For 17 films that contain tellurium we calculated the surface energy, electron affinity and band gap with r2SCAN in VASP 6.6.1, and the table collects those values.

| crystal | crystal structure | film | surface energy (J/m²) | electron affinity (eV) | band gap (eV) |
|---|---|---|---|---|---|
| TiRuTe(110) | half-Heusler | 10.7 Å | 1.4 | 3.7 | 0.4 |
| GaInTeS2(010) | Imm2 | 15.0 Å | 0.5 | 3.4 | 2.1 |
| Ca2TeSe(11-20) | R3m | 7.1 Å | 0.4 | 2.4 | 2.7 |
| ZnAlSbTe(11-20) | R3m | 4.3 Å | 0.4 | 3.4 | 2.1 |
| NiTeSe(11-20) | P3m1 | 3.7 Å | 0.4 | 4.6 | 0.2 |
| Sc2GeTe3Se(010) | Imm2 | 8.7 Å | 0.3 | 4.2 | 0.5 |
| MgZn2Te3(11-20) | P3m1 | 8.7 Å | 0.3 | 3.1 | 2.5 |
| Mg2Cd3Te5(11-20) | R3m | 9.2 Å | 0.3 | 3.5 | 2.3 |
| Mg3Zn2CdTe6(10-10) | P31m | 13.4 Å | 0.3 | 3.4 | 2.4 |
| Pb3TeSe2(010) | C2/c | 13.2 Å | 0.3 | 3.9 | 1.0 |
| AgInTe2(110) | I-42d | 9.1 Å | 0.3 | 4.0 | 1.4 |
| ZnCd2Te2Se(010) | Imm2 | 4.4 Å | 0.3 | 3.6 | 1.9 |
| SnPb2Te2Se(100) | Imm2 | 8.9 Å | 0.2 | 3.8 | 0.7 |
| ZnHgTeSe(11-20) | P3m1 | 6.5 Å | 0.2 | 4.1 | 1.7 |
| SnPbTeSe(11-20) | R3m | 4.4 Å | 0.2 | 3.4 | 1.4 |
| CdHgTeS(11-20) | R3m | 4.4 Å | 0.2 | 3.6 | 2.0 |
| Rb2TeCl6(111) | Fm-3m | 6.1 Å | 0.1 | 3.3 | 3.0 |

A crystal with a larger electron affinity here usually has a smaller band gap, though it isn't a strict rule. If you compare ZnHgTeSe(11-20) with TiRuTe(110), it goes against the trend. ZnHgTeSe(11-20) has the larger electron affinity (4.1 eV against 3.7 eV), and still its band gap (1.7 eV) is larger than that of TiRuTe(110) (0.4 eV). Going by the trend, CdHgTeS(11-20) has the larger electron affinity, 3.6 eV against 3.4 eV for SnPbTeSe(11-20), so one would expect the usual ordering in band gap. It does not hold here either, since 2.0 eV for CdHgTeS(11-20) is larger than 1.4 eV for SnPbTeSe(11-20). For the band gap, the 3 crystals that contain magnesium give a mean of 2.4 eV, and all the others a mean of 1.5 eV.